**Point defects in crystals that contain indium, with calculated distance to the site's neighbours and change in volume per atom**

For 11 point defects in crystals that contain indium, the distance to the site's neighbours and change in volume per atom were calculated with MACE-MPA-0 in MACE and collected in the table below.

| crystal | crystal structure | defect | mean distance to neighbours (Å) | change in volume (%) |
|---|---|---|---|---|
| ZnIn2Se4 | I-42m | 10% Si | 2.326 | −2.2 |
| SrZrIn6 | P4/mmm | 8.33% Al | 3.242 | −1.7 |
| In4SbAsP2 | R3m | Al-doped, cell of 32 atoms | 2.540 | −1.6 |
| InN | zinc blende | Mn-doped, cell of 32 atoms | 2.065 | −1.5 |
| InFe2Sb | P-6m2 | 16.7% P | 2.631 | −1.4 |
| Ga2InAsP2 | Imm2 | Si-doped, cell of 30 atoms | 2.474 | −0.4 |
| Al2Ga2InAs5 | R3m | 6.67% Ge | 2.503 | 0.9 |
| GaIn3Sb3P | Pmm2 | Hg-doped, cell of 32 atoms | 2.816 | 1.0 |
| AlGaInN3 | Cm | Pb-doped, cell of 36 atoms | 2.245 | 1.2 |
| YIn3N4 | Pm-3m | 12.5% C | 2.388 | 1.5 |
| AlGaIn2P4 | R3m | 6.25% Te | 2.781 | 1.6 |

No clear relation between the distance to the site's neighbours and the change in volume per atom appeared in this table.